We calculated the mean nearest-neighbour distance and surface energy of 10 films that contain cobalt with MACE-MPA-0, using MACE 0.3.16, and collect the values below.

| crystal | crystal structure | film | mean nearest-neighbour distance (Å) | surface energy (J/m²) |
|---|---|---|---|---|
| CoCu(001) | P2/m | 6.1 Å | 2.457 | 1.62 |
| TiCoSi(10-10) | P-62m | 20.6 Å | 2.411 | 2.71 |
| FeCo2Ni4(11-20) | R-3m | 6.1 Å | 2.409 | 2.58 |
| CoNi2Pd(010) | C2/m | 3.9 Å | 2.405 | 2.04 |
| CoIrSiGe(100) | P2_1 | 14.1 Å | 2.393 | 1.24 |
| Ti2CoNiSi2(100) | Pmn2_1 | 7.3 Å | 2.356 | 2.54 |
| V2CoRuSi2(100) | Pmn2_1 | 5.5 Å | 2.334 | 2.47 |
| CoNiSi(110) | half-Heusler | 3.8 Å | 2.305 | 1.42 |
| BeCo2Si(110) | Heusler | 5.6 Å | 2.281 | 2.20 |
| CoReP(010) | Pnma | 3.8 Å | 2.207 | 2.36 |

At the top of the surface energy range stands TiCoSi(10-10) with 2.71 J/m². At the bottom stands CoIrSiGe(100) with 1.24 J/m². In these data, the surface energy does not follow the mean nearest-neighbour distance in any clear way. For TiCoSi(10-10) the mean nearest-neighbour distance is 2.411 Å and the surface energy 2.71 J/m². For CoNi2Pd(010) the values are 2.405 Å and 2.04 J/m², close in the first and clearly different in the second.